**Crystals of space group R3 that contain germanium: minimum optical phonon frequency, transverse speed of sound and elastic constant C11**

Here we list minimum optical phonon frequency, transverse speed of sound and elastic constant C11 for 17 crystals of space group R3 that contain germanium. The calculations used PET-OMat-S and were run in UPET.

\begin{tabular}{lrrr}
\hline
crystal & min. optical phonon at Γ (cm⁻¹) & transverse speed of sound (km/s) & C11 (GPa) \\
\hline
WGe3Pb3O12 & 54.14 & 1.27 & 37.00 \\
Ge7Sn5 & 39.89 & 2.39 & 90.93 \\
Si6Ge7Sn & 85.08 & 3.40 & 137.49 \\
MgCdWGeO6 & 53.05 & 2.62 & 181.49 \\
Ge3Sn3N8 & 91.12 & 3.06 & 203.81 \\
Mg2WGeO6 & 94.62 & 2.99 & 213.62 \\
Ni4Si3Ge & 105.31 & 2.26 & 231.18 \\
IrRu3Ge4 & 98.82 & 2.21 & 250.44 \\
Ru4Ge3Sn & 95.73 & 2.51 & 252.52 \\
Co3PdSi3Ge & 117.37 & 3.09 & 276.64 \\
Ru3WGe4 & 81.51 & 2.54 & 283.97 \\
Ru4SiGe3 & 114.22 & 2.80 & 290.60 \\
Co3IrSi3Ge & 106.46 & 3.04 & 309.39 \\
Co3NiSi3Ge & 156.52 & 3.54 & 320.04 \\
Ru4Si3Ge & 135.88 & 3.12 & 321.86 \\
CrCuGe2O6 & 92.21 & 3.73 & 323.84 \\
Si3Ge3N8 & 168.56 & 5.15 & 405.51 \\
\hline
\end{tabular}

The table shows a trend. Where the minimum optical phonon frequency is higher, the elastic constant C11 is mostly higher. One exception is Co3PdSi3Ge. It has a higher minimum optical phonon frequency than CrCuGe2O6 (117.37 cm⁻¹ against 92.21 cm⁻¹), but its elastic constant C11 is lower (276.64 GPa against 323.84 GPa).